We calculated the volume per atom, Debye temperature, elastic constant C12 and Poisson's ratio of 15 crystals that contain titanium with PET-OMAD-S, using UPET. The results are summarized in the table.

```
crystal,structure,volume per atom (Å³),elastic Debye temperature (K),C12 (GPa),Poisson's ratio
TiTaNb2,Heusler,17.236,181,124,0.434
Ti4W5,P-3m1,15.596,219,159,0.412
Ti3Hg,Cu3Au type,16.920,267,108,0.366
Ti2TaNbRu4,P4/mmm,14.849,355,160,0.355
TiCdAs2,R3m,24.065,175,62,0.341
Ti2Pt2SiGe,P-4m2,16.931,336,95,0.327
TiGa2Ag,P4/mmm,15.565,310,85,0.325
TiTa2MoC2,P3m1,12.997,395,108,0.322
TiMoSiGe,P-6m2,15.165,413,106,0.312
TiTaAl2,P4/mmm,15.952,400,51,0.278
PbTiO3,cubic perovskite,12.046,479,117,0.278
TiTa3C4,P4/mmm,10.705,552,257,0.261
HfTi2N3,P-3m1,10.025,645,125,0.247
Ti2VCN2,I4/mmm,9.159,883,203,0.235
Zr2Ti2C3N,R-3m,11.135,771,120,0.208
```

As a rule, the Debye temperature is lower where the volume per atom is larger, though the trend is not strict. Compare Ti2Pt2SiGe with Ti4W5: the volume per atom is 16.931 Å³ for Ti2Pt2SiGe and 15.596 Å³ for Ti4W5, so Ti2Pt2SiGe has the larger volume per atom. Its Debye temperature, however, is higher, 336 K against 219 K.